# Computed change in volume per atom and distance to the site's neighbours for point defects in crystals that contain chromium

This table gives calculated values, not measured ones: the change in volume per atom and distance to the site's neighbours of 19 point defects in crystals that contain chromium, obtained with SevenNet-l3i5 in SevenNet.

| crystal | crystal structure | defect | change in volume (%) | mean distance to neighbours (Å) |
|---|---|---|---|---|
| ThCr4Al8 | I4/mmm | 25% Co | −1.395 | 2.614 |
| CaCrF4 | I4/mcm | Cl-doped, cell of 24 atoms | 5.006 | 2.311 |
| Cr3P | I-4 | 8.33% Co | −0.590 | 2.653 |
| TiCrC2 | R-3m | P-doped, cell of 28 atoms | 3.139 | 2.248 |
| Cr | bcc | 12.5% Ti | 4.607 | 2.508 |
| LaCrSb3 | Pbcm | 25% V | 0.050 | 2.805 |
| Cr2CdS4 | spinel | 6.25% P | 0.135 | 2.399 |
| Cr4InCuSe8 | F-43m | Cl-doped, cell of 28 atoms | 1.369 | 2.708 |
| Cr5Te8 | P-3m1 | 20% V | −1.019 | 2.809 |
| TiCrN2 | P4/mmm | 12.5% Mo | 1.091 | 2.130 |
| CrMoB4 | R-3m | 12.5% P | 7.683 | 1.935 |
| Cr2CuSe4 | spinel | Fe-doped, cell of 28 atoms | 1.488 | 2.410 |
| Cr2AlB2 | Cmmm | Cd-doped, cell of 25 atoms | 3.489 | 2.374 |
| Cr4AlCuTe8 | F-43m | Br-doped, cell of 28 atoms | 0.603 | 2.985 |
| NaCrSe2 | R-3m | 14.3% Pt | 0.753 | 2.564 |
| TiCr3Al2C2 | P3m1 | 16.7% Nb | 4.224 | 2.177 |
| Nb3CrMoN5 | P3m1 | 5% S | 1.602 | 2.360 |
| Li2Cr3TeO8 | R-3m | W-doped, cell of 28 atoms | 5.396 | 2.030 |
| CsCrS2 | R-3m | Br-doped, cell of 28 atoms | 2.375 | 2.706 |

Br-doped Cr4AlCuTe8 has the largest distance to the site's neighbours in the table, at 2.985 Å, and CrMoB4 with 12.5% P the smallest, at 1.935 Å. Crystals with a larger distance to the site's neighbours mostly have a smaller change in volume per atom. Counter to this tendency, the change in volume per atom of Cr with 12.5% Ti (4.607 %) is larger than that of TiCrN2 with 12.5% Mo (1.091 %), even though the distance to the site's neighbours of Cr with 12.5% Ti is larger (2.508 Å vs 2.130 Å). The 3 crystals that contain titanium have a mean distance to the site's neighbours of 2.185 Å, the others a mean of 2.511 Å.